Calculated maximum atomic spin moment and defect formation energy of 11 point defects in crystals that contain sodium are given below. Method: PBEsol. Program: Quantum ESPRESSO 7.5.

```
crystal     crystal structure                                      defect  max. spin moment of an atom (μB)  defect formation energy (eV)
Na5NiSO2               P4/mmm                Ni vacancy, cell of 35 atoms                               0.9                         1.426
NaNO2                    Imm2           Na interstitial, cell of 33 atoms                               0.1                         0.014
NaSbO3                    R-3                Sb vacancy, cell of 39 atoms                               0.6                        13.128
NaMnSb                 P4/nmm                Mn vacancy, cell of 23 atoms                               3.6                         0.815
Na6S2ClO8F              Fm-3m                 S vacancy, cell of 35 atoms                               1.3                        14.308
NaLiAl2Se4             C222_1            F interstitial, cell of 33 atoms                               0.2                        -2.671
NaCuO                  I4/mmm                Cu vacancy, cell of 35 atoms                               0.2                         1.316
NaFeO2                   C2/m                Na vacancy, cell of 31 atoms                               3.5                         1.647
Na2AlCoO4                C2/m                Co vacancy, cell of 31 atoms                               0.8                         3.973
Na2ZnBr4                 Pnma  Br vacancy (site 1 of 3), cell of 27 atoms                               0.2                         3.462
Na2ZnFeAs2              P-4m2                Fe vacancy, cell of 23 atoms                               2.7                        -0.272
```

Defect formation energy ranges from -2.671 eV for the F interstitial in NaLiAl2Se4 to 14.308 eV for the S vacancy in Na6S2ClO8F. The data show no clear dependence of maximum atomic spin moment on defect formation energy. The 7 crystals that contain oxygen have a mean defect formation energy of 5.116 eV, the others one of 0.334 eV. Charge state: neutral. Reference for atoms added or removed: the pure elements.